Data on electron affinity, mean nearest-neighbour distance and minimum direct gap for films that contain gallium

Calculations with PBEsol in VASP 6.6.1 gave the electron affinity, mean nearest-neighbour distance and minimum direct gap shown here for 9 films that contain gallium.

\begin{tabular}{lrrrrr}
\hline
crystal & crystal structure & film & electron affinity (eV) & mean nearest-neighbour distance (Å) & minimum direct gap (eV) \\
\hline
AlGaSbP(11-20) & P3m1 & 16.4 Å & 4.200 & 2.431 & 0.37 \\
Ga2InSb3(100) & I-4m2 & 4.4 Å & 4.048 & 2.646 & 0.70 \\
Ga3As2P(10-10) & – & 10 Å, P at the surface & 4.107 & 2.376 & 1.11 \\
Ga3Sb2P(100) & Imm2 & 4.2 Å & 3.847 & 2.408 & 1.40 \\
Ga3AsP2(11-20) & P3m1 & 3.9 Å & 3.776 & 2.309 & 1.90 \\
Ga4InP5(11-20) & R3m & 3.9 Å & 3.788 & 2.307 & 1.95 \\
AlGa2N3(010) & Imm2 & 18.9 Å & 3.807 & 1.896 & 2.24 \\
ScAl2GaO6(10-10) & P-3m1 & 8.2 Å & 3.817 & 1.861 & 2.43 \\
Y3GaO6(0001) & – & 10 Å, Ga at the surface & 2.602 & 2.066 & 3.90 \\
\hline
\end{tabular}

The table shows a tendency for the electron affinity to be smaller in crystals whose minimum direct gap is larger. An exception is ScAl2GaO6(10-10): its minimum direct gap is larger than that of Ga3AsP2(11-20) (2.43 eV against 1.90 eV), but its electron affinity is larger (3.817 eV against 3.776 eV). Of all entries, AlGaSbP(11-20) has the largest electron affinity, 4.200 eV, and Y3GaO6(0001) the smallest electron affinity, 2.602 eV.